We look at 10 crystals of space group P-31m in this table. The net spin moment per atom and band gap on the k-point mesh were calculated with r2SCAN, using VASP 6.6.1. The crystal structures were relaxed beforehand with a different method, PBE+U. Gaps under 0.1 eV are given as zero. No calculation is behind the mean atomic mass. You can read it off the formula.

\begin{tabular}{lrrr}
\hline
crystal & mean atomic mass (u) & net moment per atom (μB) & gap on the k-point mesh (eV) \\
\hline
K2Co2Si2O7 & 28.02 & 0.461 & 0.13 \\
K2Mn4O7 & 31.53 & 1.231 & 0.00 \\
K2Ni2Ge2O7 & 34.83 & 0.000 & 2.49 \\
Mn2Cu5O6 & 40.28 & 0.538 & 0.00 \\
Rb2Co2Ge2O7 & 42.00 & 0.000 & 1.57 \\
Cs2Ni2Si2O7 & 42.41 & 0.000 & 2.85 \\
Rb2V2In2O7 & 47.27 & 0.308 & 0.40 \\
Cr2Ag5O6 & 56.87 & 0.384 & 0.00 \\
Mn2Ag5O6 & 57.32 & 0.538 & 0.00 \\
Mn2Au5O6 & 91.59 & 0.000 & 0.00 \\
\hline
\end{tabular}

The mean net spin moment per atom is 0.577 μB for the 4 crystals that contain manganese. It is 0.192 μB for all the others. Crystals with a larger band gap on the k-point mesh tend to have a smaller net spin moment per atom. Take K2Co2Si2O7 and Mn2Au5O6. The band gap on the k-point mesh of K2Co2Si2O7 is larger, 0.13 eV against 0.00 eV. But its net spin moment per atom is larger, 0.461 μB against 0.000 μB.